Values of mean nearest-neighbour distance and density obtained for crystals that contain silicon

The table below lists the mean nearest-neighbour distance and density of 20 crystals that contain silicon, as calculated with AM05 in VASP 6.6.1.

```
crystal         structure  mean nearest-neighbour distance (Å)  density (g/cm³)
CoSi2                Cmce                                2.320             5.26
Si3Ge5              P-43m                                2.418             4.24
TiSi2                Fddd                                2.519             4.21
TiTaVSi6               P2                                2.508             6.14
ThPd2Si2           I4/mmm                                2.566             9.58
NiPtIr2Si4             Pm                                2.373            11.34
ScAuSi              P-6m2                                2.594             8.70
Hf2NiPtSi4             Pm                                2.496            10.38
SiGe          zinc blende                                2.409             3.89
Cr3Si               Pm-3n                                2.291             6.93
PtSi          zinc blende                                2.325             9.57
CoNiSi4            P4/mmm                                2.297             5.06
Si6GeSnO16           Fmmm                                1.794             4.93
Ti3Co3Si2Ge         P-62m                                2.392             6.47
Mg2Si        antifluorite                                2.740             2.01
HfTi2TaSi4           Pmmm                                2.610             7.80
Si7Ge               P-43m                                2.362             2.74
Be2SiSnN4             I-4                                1.809             4.76
FeSi                P2_13                                2.258             6.56
Li6WSiTe8           P-42m                                2.617             3.62
```

No clear relation between the mean nearest-neighbour distance and the density was apparent in this table. Of the crystals in the table, Mg2Si had the largest mean nearest-neighbour distance, at 2.740 Å, and Si6GeSnO16 the smallest, at 1.794 Å.